PBE0 calculations performed in VASP provide the maximum atomic spin moment and band gap of the 6 crystals of three elements collected here. All values refer to crystal structures that had been relaxed with PBEsol in an earlier step.

\begin{tabular}{lrr}
\hline
crystal & max. spin moment of an atom (μB) & band gap (eV) \\
\hline
NaV2O5 (Pmmn) & 0.62 & 1.919 \\
RbMnSb (P4/nmm) & 4.31 & 2.370 \\
LaCeO3 (P3m1) & 0.96 & 3.290 \\
CsMnH3 (cubic perovskite) & 4.46 & 3.568 \\
NdBrO (Cmme) & 2.84 & 5.263 \\
DyTaO4 (P2/c) & 4.91 & 6.335 \\
\hline
\end{tabular}

Among these crystals, DyTaO4 has the largest band gap (6.335 eV) and NaV2O5 the smallest band gap (1.919 eV). Band gap and maximum atomic spin moment are positively correlated in this set: crystals whose band gap is larger mostly have a larger maximum atomic spin moment. LaCeO3 and RbMnSb run counter to this tendency. With 3.290 eV, LaCeO3 has a larger band gap than RbMnSb with 2.370 eV, but a smaller maximum atomic spin moment: 0.96 μB compared with 4.31 μB.